For 11 crystals of space group R-3 that contain oxygen, the effective hole mass, minimum direct gap, minimum optical phonon frequency and maximum zone-centre phonon frequency without LO shift were calculated with PBE using VASP. The results are given in the table.

```
crystal    hole mass (mₑ)  minimum direct gap (eV)  min. optical phonon at Γ (cm⁻¹)  max. phonon at Γ, no LO shift (cm⁻¹)
KSbN2O8               2.5                    2.277                            44.18                                1330.8
CaSc2SnO6             2.6                    3.988                           153.18                                 637.1
Na2TaSbO6             2.6                    2.897                            80.32                                 864.1
ScAlO3                2.1                    4.501                           223.59                                 675.6
TaAg2SbO6             1.9                    1.702                            71.41                                 819.4
TiZnO3                1.5                    3.046                           126.90                                 670.9
SiSn3O8               2.4                    1.060                            90.43                                 686.0
Li2NbAsO6             2.2                    2.874                            53.01                                 820.2
TaSn2BiO6             0.6                    1.968                           −49.71                                 721.2
AlGaO3                1.6                    3.886                           169.68                                 685.2
La2SnPbO6             2.0                    2.999                            73.84                                 565.3
```

In general, the minimum optical phonon frequency is higher where the minimum direct gap is larger. Li2NbAsO6 and SiSn3O8 do not follow this trend. Li2NbAsO6 has the larger minimum direct gap (2.874 eV against 1.060 eV), but its minimum optical phonon frequency is lower (53.01 cm⁻¹ against 90.43 cm⁻¹). By convention, imaginary frequencies are given here as negative numbers. Where one occurs, the structure is not stable in the form considered. Whether each of these crystals can be made is not determined by these calculations, and some are known only on paper.